# Calculated volume per atom and minimum direct gap of crystals that contain carbon

For 12 crystals that contain carbon, the table gives the volume per atom and minimum direct gap. These are calculated values, obtained with r2SCAN in GPAW. Unlike the other columns, the mean atomic mass needs no calculation of this kind, since the formula alone fixes it.

| crystal | structure | mean atomic mass (u) | volume per atom (Å³) | minimum direct gap (eV) |
|---|---|---|---|---|
| CO2 | I-42d | 15 | 7.56 | 8.9 |
| BeAl2C2 | P-3m1 | 17 | 9.92 | 3.4 |
| SiCO4 | P2_1 | 17 | 10.58 | 7.4 |
| NaZnCO3F | P-6m2 | 24 | 11.11 | 2.9 |
| MgC2 | I4/mmm | 16 | 12.24 | 3.8 |
| Y3CF5 | P-62m | 42 | 14.41 | 1.7 |
| CaCN2 | P6_3/mmc | 20 | 14.52 | 4.0 |
| CaC2 | I4/mmm | 21 | 15.98 | 2.7 |
| ZrC | zinc blende | 52 | 16.37 | 0.7 |
| Sc3C2I | P-3m1 | 48 | 17.09 | 1.0 |
| CdGeCS | Pmm2 | 57 | 17.83 | 0.2 |
| SrC2 | I4/mmm | 37 | 19.11 | 2.8 |

On the whole, the volume per atom is larger where the mean atomic mass is higher, although this is a tendency and not a strict rule. ZrC and SrC2 go against the tendency. Although the mean atomic mass of ZrC is higher (52 u versus 37 u), its volume per atom is smaller than that of SrC2 (16.37 Å³ versus 19.11 Å³). Of all the crystals in the table, SrC2 has the largest volume per atom, 19.11 Å³, and CO2 the smallest, 7.56 Å³.